**Table of density, volume per atom and minimum direct gap for crystals that contain tin**

We calculated the density, volume per atom and minimum direct gap of 10 crystals that contain tin with rSCAN in VASP. The table reports the results. No calculation enters the mean atomic mass. It is derived from the formula of each crystal.

\begin{tabular}{lrrrr}
\hline
crystal & density (g/cm³) & mean atomic mass (u) & volume per atom (Å³) & minimum direct gap (eV) \\
\hline
BaSnO3 (cubic perovskite) & 7.12 & 60.8 & 14.185 & 1.962 \\
Sn4Pb2Se3S3 (Pm) & 6.20 & 101.9 & 27.268 & 0.692 \\
TiSnO4 (Pnc2) & 5.74 & 38.4 & 11.116 & 3.472 \\
SiSnC2 (P-4m2) & 5.49 & 42.7 & 12.905 & 2.363 \\
SiGe2Sn (P-4m2) & 4.87 & 73.0 & 24.872 & 0.307 \\
SiSn (wurtzite) & 4.46 & 73.4 & 27.338 & 0.428 \\
CaSnS2 (R-3m) & 3.84 & 55.7 & 24.123 & 1.526 \\
ZrSnSe2S2 (P-4) & 3.81 & 72.0 & 31.373 & 1.448 \\
Si3Sn (Fmm2) & 3.41 & 50.7 & 24.718 & 0.465 \\
SnSiO4 (P2\_1) & 3.28 & 35.1 & 17.807 & 3.827 \\
\hline
\end{tabular}

On the whole, the crystals with the larger minimum direct gap are those with the lower mean atomic mass. Compare BaSnO3 with Si3Sn. The minimum direct gap is 1.962 eV for BaSnO3 and 0.465 eV for Si3Sn. The mean atomic mass, however, is 60.8 u for BaSnO3 and 50.7 u for Si3Sn, so it is higher for BaSnO3. At 3.827 eV, the minimum direct gap of SnSiO4 is the largest in the table. At the other end stands SiGe2Sn, with 0.307 eV. Averaged over the 3 crystals that contain oxygen, the minimum direct gap is 3.087 eV. For the remaining crystals the mean is 1.033 eV.